Crystals of the CsCl type that contain ruthenium: volume per atom, density and density of states near the Fermi level

I calculated the volume per atom, density and density of states near the Fermi level of 7 crystals of the CsCl type that contain ruthenium with vdW-DF-cx in VASP 6.6.1, and the results are in the table below.

```
crystal,volume per atom (Å³),density (g/cm³),DOS within 0.2 eV of the Fermi level (states/eV per atom)
ZrRu,17.0,9.409,0.301
NbRu,15.6,10.292,1.553
TaRu,15.6,15.053,1.495
TiRu,14.2,8.718,0.272
GaRu,13.4,10.566,0.874
AlRu,13.3,8.015,0.780
RuSi,12.4,8.620,0.119
```

NbRu has the highest density of states near the Fermi level in the table, 1.553 states/eV per atom, and RuSi the lowest, 0.119 states/eV per atom. Crystals with a higher density mostly have a higher density of states near the Fermi level as well. Compare TiRu and AlRu: the density is higher for TiRu (8.718 g/cm³, against 8.015 g/cm³), but the density of states near the Fermi level is lower (0.272 states/eV per atom, against 0.780 states/eV per atom).